# Results for crystals of space group R3m that contain selenium: elastic constant C33, shear modulus, lattice parameter a and formation energy

The table lists the elastic constant C33, shear modulus, lattice parameter a and formation energy of 17 crystals of space group R3m that contain selenium, which we calculate with SevenNet-0+D3(BJ) in SevenNet.

| crystal | C33 (GPa) | shear modulus (GPa) | a (Å) | formation energy (eV/atom) |
|---|---|---|---|---|
| In2Sb2Te5Se | 45.4 | 7 | 4.206 | -0.2620 |
| BiSbTeSe2 | 56.5 | 15 | 4.181 | -0.2877 |
| InSb3Te4Se2 | 52.0 | 9 | 4.168 | -0.2535 |
| BiSb3Te3Se3 | 51.7 | 12 | 4.167 | -0.2603 |
| Mg2Zn3Cd2Se7 | 92.0 | 15 | 4.137 | -0.7904 |
| Bi3SbSe6 | 65.2 | 15 | 4.122 | -0.3940 |
| AlHgAsSe | 109.0 | 18 | 4.110 | -0.3192 |
| InSbTeSe2 | 52.2 | 6 | 4.093 | -0.3495 |
| Zn5Te2Se2S | 97.7 | 18 | 4.075 | -0.5700 |
| Sc2Sb2Te5Se | 65.1 | 13 | 4.070 | -0.7498 |
| ScSb3Te3Se3 | 62.6 | 11 | 4.048 | -0.5580 |
| InSe | 21.9 | 7 | 4.025 | -0.5014 |
| SbAsTeSe2 | 62.3 | 12 | 4.012 | -0.1425 |
| Zn2Cd2SeS3 | 111.3 | 17 | 3.986 | -0.7011 |
| ScSbTeSe2 | 68.7 | 18 | 3.982 | -0.8841 |
| Al4TeSeS2 | 42.1 | 12 | 3.694 | -0.6361 |
| Al2SeS | 31.3 | 13 | 3.600 | -0.7804 |

Zn2Cd2SeS3 has the highest elastic constant C33 in the table, 111.3 GPa, and InSe has the lowest elastic constant C33, 21.9 GPa. In most cases, a higher elastic constant C33 goes with a higher shear modulus. InSbTeSe2 and Al2SeS go against this tendency. The elastic constant C33 of InSbTeSe2 is higher (52.2 GPa against 31.3 GPa), yet its shear modulus is lower (6 GPa against 13 GPa). BiSb3Te3Se3 and InSbTeSe2 have nearly the same elastic constant C33 (51.7 GPa and 52.2 GPa), but clearly different values of shear modulus: 12 GPa and 6 GPa.